**Calculated static permittivity, elastic constant C12, elastic constant C11 and refractive index of crystals that contain gallium**

The table lists the static permittivity, elastic constant C12, elastic constant C11 and refractive index of 14 crystals that contain gallium, calculated with PBEsol in VASP.

```
crystal	static relative permittivity	C12 (GPa)	C11 (GPa)	long-wavelength refractive index
LiGaTe2 (I-42d)	10.0	20.1	41	2.753
Ga2TeS2 (I4_1md)	9.6	13.1	59	2.614
ZnGa2Se4 (I-4)	11.0	30.0	64	2.833
YGaN2 (R3m)	14.0	84.2	192	2.745
ScAlGa2N4 (P-42m)	10.9	149.8	238	2.450
ScAl2GaN4 (I-4)	10.5	150.3	245	2.388
Sc2AlGaO6 (P-6m2)	21.7	151.3	316	2.073
GaInO3 (R-3)	14.1	159.8	323	2.186
LiGaO2 (R-3m)	16.0	98.2	334	1.932
ScGaO3 (R32)	18.6	161.7	338	2.155
AlGaIn2O6 (R-3)	23.3	156.0	350	2.142
GaSiO3 (P-31m)	8.1	101.9	351	1.876
AlGa3O6 (R3)	13.8	173.0	403	2.015
GaBO3 (R-3c)	10.6	160.4	427	1.927
```

As a rule, though not always, a higher refractive index comes with a lower elastic constant C11. ScGaO3 does not follow this pattern: its refractive index is higher than that of Sc2AlGaO6 (2.155 against 2.073), yet its elastic constant C11 is higher (338 GPa against 316 GPa). Splitting the table, the 8 crystals that contain oxygen give a mean elastic constant C11 of 355 GPa, while the others give 140 GPa. In terms of elastic constant C11, GaBO3 comes top with 427 GPa and LiGaTe2 bottom with 41 GPa.